## Films that contain carbon: band gap, ionisation energy and electron affinity

The table lists band gap, ionisation energy and electron affinity for 6 films that contain carbon, calculated with WC in GPAW 26.7.0. The crystal structures were relaxed beforehand with r2SCAN.

```
crystal         crystal structure              film  band gap (eV)  ionisation energy (eV)  electron affinity (eV)
GePb3C2(11-20)               P3m1             5.9 Å            0.4                     4.0                    3.63
GePb2C(11-20)                 R3m             4.0 Å            0.5                     4.3                    3.88
Al4CO4(010)                Cmc2_1             8.6 Å            0.6                     5.5                    4.94
CdSiTeC(11-20)                R3m             7.8 Å            0.7                     5.1                    4.39
HfSiC2(11-20)                P3m1            10.1 Å            1.3                     3.8                    2.52
SiC(10-10)               wurtzite  13.3 Å, H-capped            2.5                     4.9                    2.41
```

The electron affinity of Al4CO4(010), 4.94 eV, is the largest in the table. That of SiC(10-10), 2.41 eV, is the smallest. As a tendency, ionisation energy is higher in crystals whose electron affinity is larger. Compare GePb3C2(11-20) and SiC(10-10): electron affinity 3.63 eV against 2.41 eV, ionisation energy 4.0 eV against 4.9 eV. Here the larger electron affinity comes with an ionisation energy that is lower. Of the crystals listed, 3 contain silicon. Their mean electron affinity is 3.11 eV, against 4.15 eV for the others.